Table of defect formation energy, outward shift of the neighbours and gap between filled and empty levels for point defects in crystals that contain selenium

Data: defect formation energy, outward shift of the neighbours and gap between filled and empty levels of 11 point defects in crystals that contain selenium, each value calculated in the unnamed plane-wave code with PBE.

```
crystal      crystal structure                                                                          defect  defect formation energy (eV)  mean outward shift of neighbours (Å)  gap between filled and empty levels (eV)
Pb4TeSeS2                  R3m                                             Se-on-Te antisite, cell of 32 atoms                         -0.32                                -0.088                                      0.41
In8TeSeS6                   Cm                                Se-on-S antisite (site 4 of 4), cell of 32 atoms                          0.10                                 0.062                                      1.19
Cu2HgSnSe4               I-42m                                                    Cu vacancy, cell of 31 atoms                          0.46                                -0.063                                      0.00
ZnCd3Te2Se2               P3m1                     Te-on-Se antisite (next to 3 Cd and 1 Zn), cell of 32 atoms                          0.46                                 0.121                                      0.09
AlCuSeS                     Cm  Se-on-S antisite, −2.25% biaxial strain in the (11-20) plane, cell of 36 atoms                          0.51                                 0.110                                      0.03
Sn4TeSe2S5                  Cm                                       S vacancy (site 4 of 4), cell of 23 atoms                          1.01                                 0.106                                      0.00
SnPb6Se7                I4/mmm                                      Se vacancy (site 2 of 4), cell of 27 atoms                          1.92                                -0.049                                      0.00
LiIn2CuSe4                 I-4                                                    Se vacancy, cell of 31 atoms                          1.95                                 0.055                                      0.64
In4Se3S3                   R32                                      In vacancy (site 1 of 2), cell of 29 atoms                          2.66                                -0.058                                      0.00
Cd3Te2Se                  P3m1                                             Cd-on-Se antisite, cell of 24 atoms                          2.81                                 0.174                                      0.11
Ti3Se2O4                    C2                                       O vacancy (site 2 of 3), cell of 26 atoms                          5.89                                -0.213                                      0.65
```

The outward shift of the neighbours ranges from -0.213 Å for the O vacancy in Ti3Se2O4 to 0.174 Å for the Cd-on-Se antisite in Cd3Te2Se. For these crystals, the outward shift of the neighbours gives no clear indication of the gap between filled and empty levels. Mean outward shift of the neighbours: 0.075 Å for the 5 crystals that contain tellurium, -0.036 Å for the rest. All defects are taken as neutral. Their energies are given for exchange of atoms with the pure elements.